This table gives volume per atom, minimum direct gap and minimum optical phonon frequency for 16 crystals that contain oxygen. None of these values are measured. They come from LDA calculations carried out in SIESTA.

| crystal | structure | volume per atom (Å³) | minimum direct gap (eV) | min. optical phonon at Γ (cm⁻¹) |
|---|---|---|---|---|
| SiO2 | Fd-3m | 17.022 | 6.699 | −82.69 |
| SiP2O7 | P6_3/m | 11.155 | 6.319 | 92.48 |
| Si2N2O | Cmc2_1 | 11.549 | 5.661 | 199.82 |
| LiNbO3 | R-3 | 10.647 | 3.846 | 172.32 |
| NaTaO3 | cubic perovskite | 11.987 | 2.966 | −49.04 |
| CdSiO3 | R-3 | 10.111 | 2.859 | 127.32 |
| Li2GaBiO4 | P-3m1 | 13.535 | 2.274 | −140.95 |
| TaAgO3 | cubic perovskite | 12.009 | 2.081 | 67.49 |
| SrTiO3 | I4/mcm | 11.505 | 1.898 | 40.00 |
| ZnSnO3 | R-3 | 11.177 | 1.522 | 126.13 |
| Ba2TiPbO6 | Fm-3m | 13.772 | 1.488 | −42.64 |
| ZnSn3O4 | R3m | 16.207 | 1.425 | 38.22 |
| GaAu2BiO4 | P-3m1 | 14.102 | 1.044 | 30.47 |
| Sr2SnPbO6 | I4/m | 13.754 | 0.972 | −103.20 |
| TaPb2BiO6 | Fm-3m | 15.113 | 0.898 | −228.26 |
| WO3 | P4/nmm | 13.610 | 0.394 | −143.88 |

Looking at the minimum optical phonon frequency column, the largest value is 199.82 cm⁻¹ for Si2N2O and the smallest is −228.26 cm⁻¹ for TaPb2BiO6. The volume per atom and the minimum optical phonon frequency tend to move in opposite directions here: a larger volume per atom usually comes with a lower minimum optical phonon frequency.

Compare ZnSn3O4 with Li2GaBiO4. Although ZnSn3O4 has the larger volume per atom (16.207 Å³ versus 13.535 Å³), its minimum optical phonon frequency of 38.22 cm⁻¹ is higher than the −140.95 cm⁻¹ of Li2GaBiO4. Of the crystals in the table, 3 contain lead. Their mean minimum optical phonon frequency is −124.70 cm⁻¹, while the others average 36.75 cm⁻¹. A word on the phonon frequencies listed here: by convention a negative value stands for an imaginary frequency, and any such value shows that the structure is unstable in this form.